The following table gives the band gaps for 9 crystals of two elements. These values come from PBEsol calculations carried out in FLEUR. Structural relaxation had been carried out with PBE+D3(BJ) before the present calculations. Unlike the other columns, the mean atomic mass is derived from the formula rather than calculated.

```
crystal  structure  band gap (eV)  mean atomic mass (u)
HfO2     CdI2 type          4.447                    70
MgBr2    CdI2 type          4.235                    61
CdI2        P6_3mc          2.093                   122
AuBr      I4_1/amd          1.633                   138
CdS       wurtzite          1.047                    72
WS2            R3m          0.851                    83
ZnSe2         Pa-3          0.680                    74
TaS2      P6_3/mmc          0.000                    82
AgF2          Pbca          0.000                    49
```

For the 3 crystals that contain sulfur, the mean band gap is 0.633 eV. The remaining crystals average 2.181 eV. Ordering the crystals by band gap does not produce a recognizable trend in the mean atomic mass. The band gaps here come from PBEsol, which usually gives values smaller than measured ones.